Using VASP with PBE, the minimum optical phonon frequency and density were calculated for 15 crystals that contain silicon, and the table below presents them side by side.

| crystal | min. optical phonon at Γ (cm⁻¹) | density (g/cm³) |
|---|---|---|
| Pt2Si (I4/mmm) | 129 | 14.66 |
| NiRuSi (half-Heusler) | 209 | 7.45 |
| TiSiO4 (P-42_1m) | -59 | 4.16 |
| PdPtSi2 (Pmn2_1) | 54 | 9.76 |
| TiPtSi2 (P4/mmm) | 49 | 8.66 |
| SiO2 (P6_422) | -57 | 2.37 |
| TiSi3C4 (P3m1) | 111 | 3.35 |
| SiGeSn2O8 (Pmmm) | -72 | 6.03 |
| SiGe3 (P-6m2) | 50 | 4.43 |
| ZrSi3 (I4/mmm) | 84 | 4.54 |
| CaLi2Si (P4/mmm) | 127 | 1.63 |
| MoSiAs (P4/nmm) | 123 | 7.07 |
| SiGe2PbO8 (C2) | 67 | 4.30 |
| ZrSiO4 (I-4m2) | 104 | 4.34 |
| SiGe7 (Amm2) | 53 | 4.77 |

The minimum optical phonon frequency does not appear to follow the density in any clear way for these crystals. The 3 crystals that contain platinum have a mean density of 11.03 g/cm³, compared with 4.54 g/cm³ for the remaining ones. The density ranges from 1.63 g/cm³ for CaLi2Si up to 14.66 g/cm³ for Pt2Si, so these two crystals mark the lowest and the highest density in the table.

The table lists phonon frequencies, and any negative value among them denotes an imaginary frequency. When such a value appears, the structure is not stable in the form considered.